The table lists the electron mean free path at 300 K, lattice parameter c and phonon-limited resistivity at 300 K of 6 crystals of the NiAs type, calculated with r2SCAN in the unnamed plane-wave code.

| crystal | electron mean free path at 300 K (nm) | c (Å) | resistivity from phonons at 300 K (μΩ cm) |
|---|---|---|---|
| AlRu | 16 | 7.76 | 4 |
| HfN | 8 | 5.43 | 17 |
| CoTe | 6 | 5.33 | 21 |
| VP | 5 | 6.19 | 29 |
| WP | 5 | 6.42 | 20 |
| NiSe | 4 | 5.26 | 31 |

AlRu has the largest lattice parameter c (7.76 Å) and NiSe the smallest lattice parameter c (5.26 Å). A higher phonon-limited resistivity at 300 K mostly goes with a smaller lattice parameter c, though not in every case. VP runs against this trend: its phonon-limited resistivity at 300 K is higher than that of HfN (29 μΩ cm against 17 μΩ cm), yet its lattice parameter c is larger (6.19 Å against 5.43 Å).